Computed density of states near the Fermi level and net spin moment per atom of selected crystals of three elements

The table below gives the density of states near the Fermi level and net spin moment per atom of 10 crystals of three elements, calculated with PBE in GPAW. Before these calculations, all structures were relaxed with PBEsol.

| crystal | structure | DOS within 0.2 eV of the Fermi level (states/eV per atom) | net moment per atom (μB) |
|---|---|---|---|
| MnPtAs | half-Heusler | 0.263 | 1.33 |
| Mn3ZnN | Pm-3m | 0.748 | 0.75 |
| Li6FePb2 | P-62m | 0.783 | 0.27 |
| Fe6PdPt | P4/mmm | 1.061 | 2.07 |
| In3Ni4Au | P-6m2 | 0.977 | 0.22 |
| VCo2N3 | P-3m1 | 0.726 | 0.16 |
| MnAlNi2 | Heusler | 0.671 | 1.01 |
| CaMn2Se3 | P-3m1 | 0.225 | 1.64 |
| MnFePd6 | Fm-3m | 0.765 | 1.12 |
| CuSnF6 | R-3 | 0.511 | 0.12 |

- The density of states near the Fermi level does not follow the net spin moment per atom in any clear way across this set.
- The mean net spin moment per atom is 1.17 μB among the 5 crystals that contain manganese and 0.57 μB among those that do not.
- The largest net spin moment per atom in the table belongs to Fe6PdPt, at 2.07 μB, and the smallest to CuSnF6, at 0.12 μB.